I calculated the band gaps of 16 crystals that contain chlorine with PBE+D3(BJ) in Quantum ESPRESSO and list the results in the table below. For the crystal structures, I relied on a prior relaxation performed with PBE. The mean atomic mass in the table is not a result of the calculations but follows directly from each formula.

```
crystal      structure  mean atomic mass (u)  band gap (eV)
Cs3BrCl2          Immm                 91.59            4.5
NaLiBrCl           R3m                 36.32            4.5
Na3BrCl2         P-6m2                 36.63            3.9
Au6TeSCl2           C2                141.24            0.0
CsRbCl2         P4/mmm                 72.32            4.9
NaCl         rock salt                 29.22            5.0
RbClO3             R3m                 33.78            5.3
Ag6TeSCl2           C2                 87.78            0.5
K3BrCl2           Immm                 44.68            4.6
NaAu2Br2Cl        P3m1                102.03            0.0
Bi3SbAsClO4         Cm                 92.31            1.0
Bi3SbPClO4          Cm                 87.91            1.1
InHCl2          P4/mmm                 46.68            0.0
CsRbClF           P4mm                 68.21            4.8
LiCl          wurtzite                 21.20            5.9
Na6IClO2        P4/mmm                 33.23            2.0
```

The mean band gap is 5.0 eV for the 3 crystals that contain rubidium and 2.5 eV for those that do not. As a rule, though not without exceptions, the crystals with a larger band gap are those whose mean atomic mass is lower. An exception: CsRbCl2 has a larger band gap than Na6IClO2 (4.9 eV against 2.0 eV), yet its mean atomic mass of 72.32 u is higher than the 33.23 u of Na6IClO2.